Table of maximum zone-centre phonon frequency without LO shift and formation energy for 13 crystals of space group I-42m. The calculations were done in MACE with MACE-MPA-0.

| crystal | max. phonon at Γ, no LO shift (cm⁻¹) | formation energy (eV/atom) |
|---|---|---|
| BaTiAl2O6 | 754.75 | −2.812 |
| BaCaTa2O6 | 663.87 | −2.952 |
| BaHfAl2O6 | 680.34 | −3.028 |
| LiLaTi2O6 | 808.48 | −3.161 |
| TiAl2PbO6 | 737.80 | −2.499 |
| Au2HgGeS4 | 294.28 | −0.076 |
| In2CdGeSb4 | 192.67 | −0.037 |
| KHf2BiO6 | 748.36 | −2.808 |
| LaSc2BiO6 | 718.01 | −3.007 |
| LaSc2TiO6 | 797.61 | −3.244 |
| GaHgSe2 | 209.69 | −0.236 |
| KLaZr2O6 | 724.51 | −3.290 |
| SrCaZr2O6 | 771.89 | −3.370 |

The formation energy runs from −3.370 eV/atom for SrCaZr2O6 up to −0.037 eV/atom for In2CdGeSb4. In most cases the crystal with the higher maximum zone-centre phonon frequency without LO shift has the lower formation energy. Not every pair follows it. For KHf2BiO6 the maximum zone-centre phonon frequency without LO shift is 748.36 cm⁻¹ and for BaHfAl2O6 it is 680.34 cm⁻¹, but the formation energy of KHf2BiO6 (−2.808 eV/atom) is higher than that of BaHfAl2O6 (−3.028 eV/atom). Splitting the table: the 10 crystals that contain oxygen average −3.017 eV/atom in formation energy, the rest −0.116 eV/atom. Whether all of these crystals can be made is not something these calculations tell us, and some of them exist only on paper.